The table below gives the distance to the site's neighbours and maximum gap near the Fermi level for 17 arsenic-doped crystals. All numbers come from r2SCAN calculations run in the unnamed code.

```
crystal     crystal structure                      defect  mean distance to neighbours (Å)  max. gap near the Fermi level (eV)
TiO2                     Pnma  As-doped, cell of 24 atoms                           2.4805                               0.613
Sc4Se2SO3                  C2  As-doped, cell of 40 atoms                           2.6568                               0.619
Si5Ge7                     C2  As-doped, cell of 36 atoms                           2.4840                               0.751
Sc2S3                    Fddd  As-doped, cell of 40 atoms                           2.7051                               0.753
GaAlSb2                 I-42d  As-doped, cell of 32 atoms                           2.5162                               0.944
Al3Ga4Sb7                  Cm  As-doped, cell of 42 atoms                           2.5068                               1.001
ZnS                    P6_3mc  As-doped, cell of 32 atoms                           2.5667                               1.160
ZnO                  wurtzite  As-doped, cell of 48 atoms                           2.0673                               1.215
ScGa2N3                P6_3mc  As-doped, cell of 48 atoms                           2.3788                               1.305
CN                       Pnnm  As-doped, cell of 32 atoms                           1.8104                               1.322
V2O5                     Pmmn  As-doped, cell of 28 atoms                           1.7209                               1.358
Ga2S3                    P6_1  As-doped, cell of 30 atoms                           2.4205                               1.373
MgCu2SiS4              Pmn2_1  As-doped, cell of 32 atoms                           2.3745                               1.957
BaAl2Se2S2               Cccm  As-doped, cell of 28 atoms                           2.4464                               2.198
C                    P6_3/mmc  As-doped, cell of 72 atoms                           1.7730                               3.228
Li2O                     Pnma  As-doped, cell of 48 atoms                           2.3902                               3.906
KPH2O4                   Fdd2  As-doped, cell of 32 atoms                           1.6959                               5.561
```

The distance to the site's neighbours and the maximum gap near the Fermi level seem to move in opposite directions. There may be exceptions to this. The trend does not hold for As-doped BaAl2Se2S2 and As-doped ZnO. As-doped BaAl2Se2S2 has a distance to the site's neighbours of 2.4464 Å, while As-doped ZnO has 2.0673 Å. However, As-doped BaAl2Se2S2 has a maximum gap near the Fermi level of 2.198 eV, which is larger than the 1.215 eV of As-doped ZnO. The largest maximum gap near the Fermi level in the table belongs to As-doped KPH2O4 (5.561 eV). The smallest maximum gap near the Fermi level belongs to As-doped TiO2 (0.613 eV).